# Results for films that contain oxygen: mean nearest-neighbour distance, electron affinity and minimum direct gap

For 11 films that contain oxygen, the mean nearest-neighbour distance, electron affinity and minimum direct gap were calculated with PBE using GPAW. The results are collected in the following table.

```
crystal,crystal structure,film,mean nearest-neighbour distance (Å),electron affinity (eV),minimum direct gap (eV)
HgAs2O6(11-20),P-31m,9.9 Å,1.86,5.33,1.8
Ba2LaTaO6(010),C2/m,6.1 Å,2.15,2.39,2.2
KClO3(100),Pnma,6.9 Å,1.79,1.00,5.6
Y2O3(0001),P-3m1,5.9 Å,2.28,2.48,4.1
ZrTiO4(001),P2_1,10.3 Å,1.97,1.65,2.7
ZrHfO4(010),Pc,5.3 Å,2.00,3.27,3.9
Ta2O5(010),Cmmm,19.7 Å,1.95,4.64,2.0
AlInO3(001),C2/m,5.9 Å,1.85,5.39,1.1
MgZnCdO3(001),–,"9 Å, Cd at the surface",2.13,4.28,0.3
HfO2(100),P4_2/nmc,9.0 Å,2.07,1.94,3.2
Sr3Ca2O5(001),–,"13 Å, Ca at the surface",2.44,1.42,3.0
```

As a rule, though not without exceptions, a larger minimum direct gap is accompanied by a smaller electron affinity. Against this tendency, Y2O3(0001) has a larger minimum direct gap than ZrTiO4(001) (4.1 eV and 2.7 eV) but a larger electron affinity (2.48 eV and 1.65 eV).